The table below lists the maximum zone-centre phonon frequency without LO shift and shear modulus of 16 crystals that contain indium, which I calculated with PBEsol in the unnamed code.

\begin{tabular}{lrrr}
\hline
crystal & structure & max. phonon at Γ, no LO shift (cm⁻¹) & shear modulus (GPa) \\
\hline
InPd5 & P-62m & 213.8 & 54.19 \\
Y3InN & Pm-3m & 418.0 & 70.08 \\
InBi & zinc blende & 141.7 & 14.39 \\
AlIn6Sb7 & R3 & 287.6 & 20.60 \\
In2BAsP2 & Cm & 674.2 & 41.95 \\
InAu2 & I4/mmm & 151.5 & 18.56 \\
InAs & zinc blende & 209.2 & 26.56 \\
In3AsP2 & I-4m2 & 315.2 & 30.10 \\
InAg5 & P-62m & 169.8 & 26.33 \\
ScIn3C3 & P6\_3/mmc & 641.0 & 73.79 \\
In6BSb7 & R3 & 481.7 & 22.66 \\
GaIn5Sb6 & P3m1 & 198.3 & 20.53 \\
AlGaInSb3 & Cm & 305.7 & 26.58 \\
AlIn2AsP2 & Cm & 413.5 & 34.18 \\
GaIn2AsP2 & Cm & 348.5 & 35.15 \\
InPO4 & I4\_1/amd & 1029.7 & 60.54 \\
\hline
\end{tabular}

Crystals with a higher maximum zone-centre phonon frequency without LO shift tend to have a higher shear modulus as well, though not in every case. An example against the trend: In6BSb7 has a higher maximum zone-centre phonon frequency without LO shift than InPd5, 481.7 cm⁻¹ compared with 213.8 cm⁻¹, and still a lower shear modulus, 22.66 GPa compared with 54.19 GPa. Taking only the 4 crystals that contain antimony, I get a mean shear modulus of 22.59 GPa, compared with 40.48 GPa for all other entries.